Numerical experiment: electronic permittivity, density, band gap and volume per atom of crystals that contain tantalum

The table lists the electronic permittivity, density, band gap and volume per atom of 12 crystals that contain tantalum, all calculated with r2SCAN+D3(BJ) in the unnamed plane-wave code.

| crystal | structure | electronic relative permittivity | density (g/cm³) | band gap (eV) | volume per atom (Å³) |
|---|---|---|---|---|---|
| LiTaO3 | R-3 | 3.910 | 7.131 | 4.98 | 10.986 |
| Ba2LaTaO6 | C2/m | 4.319 | 7.144 | 4.14 | 16.049 |
| TaBO4 | I4_1/amd | 4.775 | 8.049 | 4.08 | 8.794 |
| TaNbIn2O8 | P2 | 4.657 | 7.281 | 3.96 | 12.001 |
| LiTaO3 | cubic perovskite | 4.675 | 6.490 | 2.87 | 12.070 |
| KLiTa2O6 | Fm-3m | 4.788 | 6.775 | 2.75 | 12.351 |
| KTaO3 | cubic perovskite | 4.900 | 7.055 | 2.64 | 12.618 |
| RbTaO3 | cubic perovskite | 5.142 | 8.017 | 2.53 | 13.024 |
| K2TaNbO6 | Imm2 | 5.003 | 5.849 | 2.46 | 12.719 |
| TaAgO3 | cubic perovskite | 5.772 | 9.088 | 2.39 | 12.308 |
| LiTaO2 | P6_3/mmc | 7.376 | 9.774 | 2.14 | 9.339 |
| TaCu3Se4 | P-43m | 6.831 | 6.483 | 1.76 | 22.012 |

On the whole, the electronic permittivity is lower where the band gap is larger. TaBO4 and TaNbIn2O8 do not fit the pattern. With 4.08 eV, TaBO4 has a larger band gap than TaNbIn2O8 with 3.96 eV, yet the electronic permittivity of TaBO4 (4.775) is higher than that of TaNbIn2O8 (4.657). Of the crystals in the table, LiTaO3 (R-3) has the largest band gap, at 4.98 eV, and TaCu3Se4 the smallest, at 1.76 eV.